# Table: minimum direct gap, density and volume per atom of crystals of four elements

Here we look at 7 crystals of four elements. For each one the table gives minimum direct gap, density and volume per atom, calculated with r2SCAN using VASP.

| crystal | structure | minimum direct gap (eV) | density (g/cm³) | volume per atom (Å³) |
|---|---|---|---|---|
| Na3ScI4F2 | I4/mmm | 3.1 | 2.5 | 43.7 |
| La2BeSb2S | P-6m2 | 0.8 | 4.5 | 34.8 |
| AlGaInAs3 | Cm | 1.0 | 4.9 | 24.6 |
| Sr4MgZnN4 | Cmmm | 0.5 | 4.2 | 19.6 |
| LaAl2Bi5O12 | Cm | 3.2 | 7.9 | 15.1 |
| Ba2SrSeO6 | Fm-3m | 3.3 | 6.0 | 14.8 |
| HfNbNO3 | P2_1 | 2.9 | 8.3 | 11.1 |

The volume per atom is largest for Na3ScI4F2 (43.7 Å³) and smallest for HfNbNO3 (11.1 Å³). Most crystals with a higher density have a smaller volume per atom. This is a tendency, not a strict rule.

La2BeSb2S and Sr4MgZnN4 go against this tendency. La2BeSb2S has the higher density of the two (4.5 g/cm³ and 4.2 g/cm³), but its volume per atom of 34.8 Å³ is larger than that of Sr4MgZnN4, which is 19.6 Å³. Although La2BeSb2S has the larger volume per atom, it is the denser crystal. This follows from the mean atomic mass, which is 93.7 u for La2BeSb2S but only 49.6 u for Sr4MgZnN4. Dividing mass by volume, the heavier atoms give La2BeSb2S the higher density. It helps to look at a subset. Among the crystals, 3 contain oxygen. Their mean volume per atom is 13.7 Å³, against 30.7 Å³ for the remaining ones.